### The elastic constant C44 and volume per atom of crystals that contain barium

This table brings together 10 crystals that contain barium and their elastic constant C44 and volume per atom. The numbers come from SevenNet-l3i5 calculations run in SevenNet 0.13.0.

```
crystal	C44 (GPa)	volume per atom (Å³)
Ba2CuS3 (P-6)	2.5	35.505
Ba3ZnP2O (P4/mmm)	7.6	31.224
BaSrTaInO6 (F-43m)	21.0	14.455
BaTiSe3 (P3m1)	22.6	27.542
BaCaRu2O6 (P4/mmm)	50.8	12.721
Ba2SnPbO6 (P4/mmm)	66.2	15.637
BaHf2PbO6 (P4/mmm)	73.1	14.607
Ba2VInO6 (Fm-3m)	74.9	13.965
BaSrTiSnO6 (I-4)	75.1	13.476
Ba3HfTi2O9 (P-3m1)	93.1	13.682
```

No crystal here goes above the elastic constant C44 of Ba3HfTi2O9, which is 93.1 GPa, or below that of Ba2CuS3, which is 2.5 GPa. A larger volume per atom mostly goes with a lower elastic constant C44 in this table, although the trend is not strict. Not every crystal fits, though. Ba2VInO6 has a larger volume per atom than BaCaRu2O6 (13.965 Å³ against 12.721 Å³), yet a higher elastic constant C44 (74.9 GPa against 50.8 GPa). Not all of these crystals are known to be makeable. Calculations like these cannot show that, and some of the crystals exist only on paper.